**Films that contain germanium: minimum direct gap, ionisation energy and electron affinity**

Below are minimum direct gap, ionisation energy and electron affinity of 10 films that contain germanium, calculated with r2SCAN using VASP 6.6.1.

| crystal | crystal structure | film | minimum direct gap (eV) | ionisation energy (eV) | electron affinity (eV) |
|---|---|---|---|---|---|
| GeSn4Te4Se(11-20) | R3m | 6.5 Å | 0.839 | 4.801 | 4.137 |
| Si2GeN4(010) | P2_1/m | 4.4 Å | 1.016 | 6.083 | 5.154 |
| Ge2SnTe2Se(11-20) | P3m1 | 8.4 Å | 1.080 | 4.987 | 4.051 |
| SiGe2(101) | I4_1/amd | 11.6 Å, H-capped | 1.283 | 4.547 | 3.322 |
| SiGe(10-10) | wurtzite | 6.8 Å, H-capped | 1.300 | 4.674 | 3.389 |
| Ge2SiN4(010) | P2_1/m | 7.6 Å | 1.319 | 6.087 | 4.769 |
| Si3Ge(100) | Pmn2_1 | 7.8 Å, H-capped | 2.325 | 4.984 | 2.998 |
| HfGeO4(010) | Cmmm | 6.6 Å | 2.689 | 7.846 | 5.157 |
| GeSnO4(100) | I-4m2 | 3.9 Å | 2.920 | 7.976 | 5.127 |
| SiGeO4(001) | P2_1 | 7.0 Å | 3.520 | 8.364 | 4.853 |

The ionisation energy and the minimum direct gap tend to move together: higher ionisation energy, larger minimum direct gap. Si2GeN4(010) and SiGe(10-10) go against this: Si2GeN4(010) has the higher ionisation energy (6.083 eV vs 4.674 eV), yet its minimum direct gap is smaller (1.016 eV vs 1.300 eV).